## On the minimum direct gaps of crystals that contain lead

In the table that follows, 7 crystals that contain lead are listed together with their minimum direct gaps. These values were not measured but calculated, with PBE in GPAW 26.7.0. No calculation was needed for the mean atomic mass, which was obtained from the formula of each crystal.

| crystal | structure | minimum direct gap (eV) | mean atomic mass (u) |
|---|---|---|---|
| SnPbO2 | Imma | 1.6 | 89 |
| Sc2PbS4 | Pnma | 1.7 | 61 |
| ZnSn2PbO6 | Cm | 2.0 | 61 |
| TaTlPb2O6 | Fm-3m | 2.1 | 90 |
| Hf3SnPb2O9 | P4/mmm | 2.2 | 81 |
| Ti2SnPb3O9 | P4mm | 2.4 | 65 |
| HfTi2Pb3O9 | P4mm | 2.7 | 69 |

Between the mean atomic mass and the minimum direct gap, no clear relation could be made out for these crystals. With a mean atomic mass of 89 u for SnPbO2 and 90 u for TaTlPb2O6, the two were almost equal in this respect, yet their minimum direct gap differed clearly, at 1.6 eV against 2.1 eV.